This entry collects band gap, ionisation energy and surface energy for 17 films with (10-10) faces. None of the values is measured: I calculated all of them in VASP with PBE.

\begin{tabular}{lrrrrr}
\hline
crystal & crystal structure & film & band gap (eV) & ionisation energy (eV) & surface energy (J/m²) \\
\hline
ScAlN2(10-10) & R-3m & 4.4 Å & 0.15 & 3.447 & 2.53 \\
AlAuO2(10-10) & P6\_3/mmc & 7.6 Å & 0.23 & 4.821 & 0.84 \\
AlInCu2O4(10-10) & P-3m1 & 13.5 Å & 0.35 & 4.916 & 0.31 \\
SnPb2Te2Se(10-10) & P-3m1 & 15.7 Å & 0.49 & 4.383 & 0.29 \\
GaCuO2(10-10) & P6\_3/mmc & 13.1 Å & 0.57 & 5.104 & 0.64 \\
GaAs(10-10) & wurtzite & 14.1 Å & 0.66 & 4.873 & 0.48 \\
AgHF2(10-10) & R-3m & 7.8 Å & 0.66 & 6.097 & 0.28 \\
ScInS3(10-10) & P6\_3/mmc & 10.8 Å & 0.97 & 5.756 & 0.41 \\
InSb(10-10) & wurtzite & 4.0 Å & 1.08 & 4.834 & 0.27 \\
GaSb(10-10) & wurtzite & 3.8 Å & 1.12 & 4.922 & 0.33 \\
CuCl(10-10) & wurtzite & 10.0 Å & 1.28 & 5.423 & -0.12 \\
GaN(10-10) & wurtzite & 13.9 Å & 1.47 & 5.685 & 1.57 \\
AlAs(10-10) & wurtzite & 10.5 Å & 1.56 & 5.337 & 0.62 \\
AlGa5N6(10-10) & P31m & 14.4 Å & 1.94 & 5.905 & 1.65 \\
ZnS(10-10) & wurtzite & 10.0 Å & 2.24 & 6.002 & 0.37 \\
MgTe(10-10) & wurtzite & 8.0 Å & 2.48 & 5.832 & 0.28 \\
BN(10-10) & wurtzite & 8.9 Å & 3.75 & 6.334 & 1.94 \\
\hline
\end{tabular}

The ionisation energy ranges from 3.447 eV for ScAlN2(10-10) to 6.334 eV for BN(10-10). I see a general tendency for the ionisation energy to be higher in crystals whose band gap is larger. AlAs(10-10) has a larger band gap than AgHF2(10-10) (1.56 eV against 0.66 eV), yet its ionisation energy is lower: 5.337 eV against 6.097 eV.